# Density of states near the Fermi level and work function of films with (010) faces that contain silicon from calculation

We calculate the density of states near the Fermi level and work function of 6 films with (010) faces that contain silicon with LDA, using GPAW 26.7.0, and collect the results in the table below. A separate r2SCAN relaxation fixed the crystal structures before this step.

```json
[
  {"crystal": "Si6GeC(010)", "crystal structure": "Cm", "film": "9.1 Å", "DOS within 0.2 eV of the Fermi level (states/eV per atom)": 0.271, "work function (eV)": 4.96},
  {"crystal": "NiSi(010)", "crystal structure": "Pmmn", "film": "16.4 Å", "DOS within 0.2 eV of the Fermi level (states/eV per atom)": 0.303, "work function (eV)": 5.10},
  {"crystal": "PdPtSi2(010)", "crystal structure": "P2_1/m", "film": "7.1 Å", "DOS within 0.2 eV of the Fermi level (states/eV per atom)": 0.361, "work function (eV)": 5.04},
  {"crystal": "TiCoSi4(010)", "crystal structure": "Amm2", "film": "6.9 Å", "DOS within 0.2 eV of the Fermi level (states/eV per atom)": 0.425, "work function (eV)": 4.75},
  {"crystal": "VWSi4(010)", "crystal structure": "Cmmm", "film": "11.7 Å", "DOS within 0.2 eV of the Fermi level (states/eV per atom)": 0.589, "work function (eV)": 4.49},
  {"crystal": "Ti2SiGe(010)", "crystal structure": "C2/m", "film": "7.3 Å", "DOS within 0.2 eV of the Fermi level (states/eV per atom)": 0.821, "work function (eV)": 4.22}
]
```

NiSi(010) has the largest work function in the table, 5.10 eV, and Ti2SiGe(010) has the smallest, 4.22 eV. You can see a tendency for the work function to be smaller where the density of states near the Fermi level is higher. NiSi(010) does not fit this tendency: its density of states near the Fermi level is higher than that of Si6GeC(010) (0.303 states/eV per atom against 0.271 states/eV per atom), yet its work function is larger, 5.10 eV against 4.96 eV.